For 9 crystals of space group Cm that contain nitrogen, the table gives the band gaps as calculated with PBE in SIESTA 5.4.2. Structures come from an earlier relaxation with PBEsol. The mean atomic mass is not a calculated result but follows from the formula.

\begin{tabular}{lrr}
\hline
crystal & band gap (eV) & mean atomic mass (u) \\
\hline
ZrHfTi3MoN6 & 0.00 & 49 \\
Zr2Nb3C2N3 & 0.00 & 53 \\
CrW2MoN4 & 0.00 & 71 \\
Ta3Nb3C2N4 & 0.00 & 75 \\
YSc3AlN5 & 0.20 & 32 \\
Mg2Be4PN3 & 0.24 & 16 \\
YSc3GaN5 & 0.45 & 36 \\
YSc3InN5 & 0.71 & 41 \\
LaY3Si6N8O6 & 2.87 & 33 \\
\hline
\end{tabular}

- With one element replaced by the next in its group, the band gap goes up each time: YSc3AlN5 0.20 eV, YSc3GaN5 0.45 eV, YSc3InN5 0.71 eV.
- Crystals with a higher mean atomic mass mostly have a smaller band gap.
- One exception is YSc3InN5 compared with YSc3AlN5: a higher mean atomic mass (41 u against 32 u), but a larger band gap (0.71 eV against 0.20 eV).
- The 4 crystals that contain yttrium have a mean band gap of 1.06 eV, the others one of 0.05 eV.